Using GPAW at the PBE level, we obtain the density and mean nearest-neighbour distance of 12 crystals of space group Pm-3m, listed in the table. The column for the mean atomic mass follows from each formula and needs no calculation.

| crystal | density (g/cm³) | mean nearest-neighbour distance (Å) | mean atomic mass (u) |
|---|---|---|---|
| Ge4Te3S | 5.75 | 2.94 | 88 |
| Sr3BiAs | 4.46 | 3.18 | 109 |
| TiCr3N4 | 5.90 | 2.09 | 32 |
| Fe3RhN | 8.25 | 2.09 | 57 |
| TiTa3Si4 | 8.58 | 2.57 | 88 |
| Sc3NbN4 | 5.32 | 2.23 | 35 |
| Se | 5.80 | 2.83 | 79 |
| ZnNi3Si | 6.08 | 2.27 | 54 |
| Bi | 9.87 | 3.28 | 209 |
| Ti3InN | 6.10 | 2.27 | 54 |
| Ge4Te3Se | 6.02 | 2.96 | 94 |
| Mg4Se3S | 3.78 | 2.72 | 46 |

Crystals with a higher mean atomic mass mostly have a larger mean nearest-neighbour distance as well. A comparison of Fe3RhN and Mg4Se3S runs against this tendency. Fe3RhN has the higher mean atomic mass of the two (57 u against 46 u), while its mean nearest-neighbour distance (2.09 Å) is smaller than that of Mg4Se3S (2.72 Å).